Calculations with PBE in CP2K 2026.2 were made for 9 crystals that contain hafnium, and the Fermi velocity and density of states near the Fermi level obtained from them are listed below. The crystal structures had been relaxed beforehand with LDA.

| crystal | mean Fermi velocity (×10⁵ m/s) | DOS within 0.2 eV of the Fermi level (states/eV per atom) |
|---|---|---|
| Hf2Cu (I4/mmm) | 4.26 | 0.48 |
| HfP (NiAs type) | 5.22 | 0.47 |
| HfTiN2 (P4/mmm) | 7.77 | 0.38 |
| HfTa2Fe (P4/mmm) | 4.06 | 0.81 |
| HfTaC2 (R-3m) | 7.78 | 0.26 |
| HfTi2Fe (P4/mmm) | 3.06 | 1.03 |
| HfMoCN (P3m1) | 3.63 | 0.34 |
| Hf2InAg (P4mm) | 3.78 | 0.62 |
| HfTaN2 (P-6m2) | 5.04 | 0.32 |

- The values of the Fermi velocity spanned the range between HfTi2Fe, with 3.06 ×10⁵ m/s, and HfTaC2, with 7.78 ×10⁵ m/s.
- Where the density of states near the Fermi level was higher, the Fermi velocity was mostly lower.
- This did not hold for Hf2Cu and HfMoCN. The density of states near the Fermi level of Hf2Cu was higher (0.48 states/eV per atom against 0.34 states/eV per atom), while its Fermi velocity was higher (4.26 ×10⁵ m/s against 3.63 ×10⁵ m/s).
- HfTiN2 and HfTaN2 also ran against the tendency. HfTiN2 had the higher density of states near the Fermi level, 0.38 states/eV per atom against 0.32 states/eV per atom, but its Fermi velocity was higher, 7.77 ×10⁵ m/s compared with 5.04 ×10⁵ m/s.